## Table of surface energy and mean nearest-neighbour distance for films that contain platinum

For 7 films that contain platinum, the surface energy and mean nearest-neighbour distance were calculated with PET-OMat-S in UPET and collected in the table below.

| crystal | crystal structure | film | surface energy (J/m²) | mean nearest-neighbour distance (Å) |
|---|---|---|---|---|
| PtBi(11-20) | NiAs type | 8.7 Å | 0.5 | 2.79 |
| In2Pt3(0001) | P6_3/mmc | 6.9 Å | 0.7 | 2.75 |
| LaPtGe(110) | I4_1md | 7.6 Å | 0.9 | 2.67 |
| PdPtSi(010) | Amm2 | 3.7 Å | 1.7 | 2.35 |
| PdPt(11-20) | R-3m | 5.6 Å | 1.8 | 2.63 |
| Ni3Pt2(001) | C2/m | 8.4 Å | 2.1 | 2.51 |
| Co3Ni2Pt(001) | I4_1/amd | 21.0 Å | 2.5 | 2.50 |

A larger mean nearest-neighbour distance tended to go with a lower surface energy in this table. Ni3Pt2(001) and PdPtSi(010) did not fit this. The mean nearest-neighbour distance of Ni3Pt2(001) was larger (2.51 Å against 2.35 Å), but its surface energy, 2.1 J/m², was higher than the 1.7 J/m² of PdPtSi(010). The surface energy ranged from 0.5 J/m² for PtBi(11-20) to 2.5 J/m² for Co3Ni2Pt(001).